## A survey of crystals that contain rhodium by calculated Poisson's ratio, shear modulus, bulk modulus and Debye temperature

The table below collects the calculated Poisson's ratio, shear modulus, bulk modulus and Debye temperature of 9 crystals that contain rhodium, obtained with PBE in the unnamed plane-wave code.

```
crystal     structure  Poisson's ratio  shear modulus (GPa)  bulk modulus (GPa)  elastic Debye temperature (K)
RhRu3           P-6m2             0.26                  167              296.14                            510
LaLuRh6B4      P6/mmm             0.28                  105              205.98                            452
Al2RhRu       Heusler             0.26                  117              201.40                            534
AlRh             R-3m             0.33                   67              170.11                            409
LiRh2Si2       P4/mbm             0.32                   69              165.73                            452
AlRh             P3m1             0.32                   58              143.86                            383
AuRhSn2         P-3m1             0.35                   33              103.03                            215
NiPtRh2Pb8       P422             0.35                   25               75.10                            165
NiRhPb4          I422             0.33                   27               73.19                            177
```

At the top of the range in bulk modulus stands RhRu3 with 296.14 GPa, while NiRhPb4, with 73.19 GPa, sits at the bottom. A higher shear modulus is, for the most part, accompanied by a higher bulk modulus. Against this tendency, Al2RhRu has a higher shear modulus than LaLuRh6B4 (117 GPa against 105 GPa) but a lower bulk modulus (201.40 GPa against 205.98 GPa).